### Crystals that contain scandium: bulk modulus and volume per atom

All bulk modulus and volume per atom values in the following table come from PET-OMAD-S calculations in UPET 0.3.1. The table covers 10 crystals that contain scandium.

| crystal | structure | bulk modulus (GPa) | volume per atom (Å³) |
|---|---|---|---|
| ScAl2Ga3N6 | Cm | 176.41 | 11.51 |
| ScGaN2 | R-3m | 219.25 | 10.28 |
| ScSe | NiAs type | 82.37 | 19.91 |
| Sc2GeS4 | Cmme | 70.50 | 19.86 |
| Sc2AlNi3 | P-3m1 | 124.40 | 14.03 |
| MgSc4ZnS8 | F-43m | 75.49 | 20.62 |
| YSc2InN4 | Cmme | 179.57 | 12.32 |
| YScInN3 | Cmmm | 166.23 | 12.78 |
| ScInN2 | C2/m | 180.73 | 11.88 |
| Y2ScAlN4 | Cmmm | 172.36 | 12.37 |

As a rule, where the volume per atom is larger, the bulk modulus is lower. Not every pair fits. The bulk modulus of ScSe is higher than that of Sc2GeS4 (82.37 GPa against 70.50 GPa), although the volume per atom of ScSe is larger (19.91 Å³ against 19.86 Å³). I split the table into the 6 crystals that contain nitrogen and the remaining ones. Their mean bulk moduli are 182.43 GPa and 88.19 GPa.